PBEsol calculations with Quantum ESPRESSO 7.5 were performed for 8 arsenic-doped crystals, and the resulting substitution energy and maximum gap near the Fermi level are given in the table.

| crystal | crystal structure | defect | substitution energy (eV) | max. gap near the Fermi level (eV) |
|---|---|---|---|---|
| ZnS | R3m | As-doped, −1% biaxial strain in the (111) plane, cell of 32 atoms | 2.7 | 1.8 |
| CaPbS2 | R-3m | As-doped, cell of 28 atoms | 2.5 | 1.5 |
| MgCo2S4 | spinel | As-doped, cell of 28 atoms | 1.6 | 0.3 |
| NaPt2Se3 | P6_3mc | As-doped, cell of 24 atoms | 1.0 | 0.3 |
| SiGe | Imm2 | As-doped, +1.2% biaxial strain in the (110) plane, cell of 32 atoms | 0.6 | 0.3 |
| Si4Ge | R-3m | As-doped, cell of 30 atoms | 0.5 | 0.4 |
| AlP | Imm2 | As-doped, −1% biaxial strain in the (110) plane, cell of 32 atoms | 0.4 | 1.2 |
| GaAlP2 | P-4m2 | As-doped, cell of 32 atoms | 0.3 | 1.4 |

For the crystals considered here, maximum gap near the Fermi level and substitution energy vary largely independently of each other. Only neutral defects are included, and the pure elements are taken as the reservoir for exchanged atoms.